# The formation energy and mean nearest-neighbour distance of crystals that contain aluminium

The table lists the formation energy and mean nearest-neighbour distance of 9 crystals that contain aluminium, calculated with PW91 in SIESTA.

\begin{tabular}{lrrr}
\hline
crystal & structure & formation energy (eV/atom) & mean nearest-neighbour distance (Å) \\
\hline
Al3CuAg & P3m1 & -0.0543 & 2.548 \\
AlCu2Ag & P3m1 & -0.0786 & 2.557 \\
AlGaInSb3 & Imm2 & -0.1683 & 2.742 \\
Al3Sb2N & I-4m2 & -0.1802 & 2.369 \\
TiAlC2 & R-3m & -0.1930 & 2.159 \\
Al6SbAs2P3 & P3m1 & -0.5106 & 2.448 \\
Sr6AlInN6 & P-6 & -0.9367 & 2.260 \\
Ti4AlCN4 & R3m & -1.6404 & 2.115 \\
ScAlSb2O6 & C2/m & -2.0557 & 1.984 \\
\hline
\end{tabular}

On the whole, the mean nearest-neighbour distance increases with the formation energy, though the trend admits exceptions. One departure from the trend concerns Al3CuAg and AlGaInSb3. The formation energy is −0.0543 eV/atom for Al3CuAg and −0.1683 eV/atom for AlGaInSb3, while the mean nearest-neighbour distance is 2.548 Å and 2.742 Å respectively, so the mean nearest-neighbour distance of Al3CuAg is smaller. Among the crystals listed, Al3CuAg has the highest formation energy, at −0.0543 eV/atom, and ScAlSb2O6 the lowest formation energy, at −2.0557 eV/atom.